# Crystals that contain lead: volume per atom and minimum direct gap

For 8 crystals that contain lead we calculated the volume per atom and minimum direct gap with WC in SIESTA 5.4.2, and the results are gathered in the table below.

```
crystal	structure	volume per atom (Å³)	minimum direct gap (eV)
ZrSnPb2O6	Pmm2	14.290	2.53
Pb8TeSeS6	R-3m	27.391	0.38
Li6PbO5	I4mm	10.226	1.51
Pb4TeSe2S	Pmm2	29.600	0.19
MgPbS2	P-4m2	28.865	1.85
YTaPb2O6	P4/mmm	14.478	1.48
Zr2HfPb3O9	Cmmm	14.221	2.35
HgPbS2	P3m1	29.451	1.20
```

The volume per atom and the minimum direct gap broadly move in opposite directions here, with a larger volume per atom typically paired with a smaller minimum direct gap. One exception to this is ZrSnPb2O6, which has a larger volume per atom than Li6PbO5 (14.290 Å³ against 10.226 Å³), yet its minimum direct gap of 2.53 eV is larger than the 1.51 eV of Li6PbO5. Looking at the volume per atom, the values span from 10.226 Å³ for Li6PbO5 to 29.600 Å³ for Pb4TeSe2S. Splitting the table helps here: the 4 crystals that contain sulfur reach a mean volume per atom of 28.827 Å³, and the remaining ones 13.304 Å³.